## Table of densities of states at the Fermi level for crystals of three elements

The densities of states at the Fermi level shown for these 8 crystals of three elements come from revPBE calculations run in GPAW. Structural relaxation preceded these calculations and used PBEsol. The mean atomic mass is not a calculated result but follows from the formula.

| crystal | structure | DOS at the Fermi level (states/eV per atom) | mean atomic mass (u) |
|---|---|---|---|
| HfTiGe2 | P2_1/m | 0.2 | 92.9 |
| SrNbO3 | cubic perovskite | 0.2 | 45.7 |
| NbMo3N4 | P-6m2 | 0.3 | 54.6 |
| WMo3N4 | P-6m2 | 0.3 | 66.0 |
| MgSiP2 | R-3m | 0.4 | 28.6 |
| TiMo3N4 | P-6m2 | 0.5 | 49.0 |
| SrRuO3 | cubic perovskite | 0.5 | 47.3 |
| CuIrMo2 | Pmm2 | 0.7 | 111.9 |

In this table, the mean atomic mass and the density of states at the Fermi level show no clear relation.